# On the mean nearest-neighbour distance and net spin moment per atom of crystals of space group P4/mmm

This section turns to 8 crystals of space group P4/mmm, whose mean nearest-neighbour distance and net spin moment per atom were computed with PBEsol as implemented in the unnamed code and are listed in the table that follows.

```
crystal     mean nearest-neighbour distance (Å)  net moment per atom (μB)
TiZnAu6                                    2.82                      0.00
NaFeBr4                                    2.71                      0.00
CoNi2PtMo4                                 2.61                      0.14
Al2Ni3                                     2.45                      0.02
V2AlFe3                                    2.43                      0.12
Ru2Ge3SnO9                                 2.09                      0.24
Sr3Fe2CuO6                                 2.08                      0.50
MgCoPb2O4                                  2.06                      0.08
```

Of all the crystals listed, TiZnAu6 shows the largest mean nearest-neighbour distance (2.82 Å), while the smallest mean nearest-neighbour distance belongs to MgCoPb2O4 (2.06 Å). On the whole, crystals with a larger mean nearest-neighbour distance tend to have a smaller net spin moment per atom, although the tendency is not without exceptions.

The comparison between CoNi2PtMo4 and MgCoPb2O4 does not fit this picture. The mean nearest-neighbour distance of CoNi2PtMo4 is 2.61 Å, larger than the 2.06 Å of MgCoPb2O4, but the net spin moment per atom of CoNi2PtMo4 is larger, at 0.14 μB compared with 0.08 μB. A close match in mean nearest-neighbour distance does not guarantee a similar net spin moment per atom: Sr3Fe2CuO6 and MgCoPb2O4, with 2.08 Å and 2.06 Å, have a net spin moment per atom of 0.50 μB and 0.08 μB respectively.

Whether all of these crystals can be prepared is not something these calculations reveal, and several of them exist so far only on paper.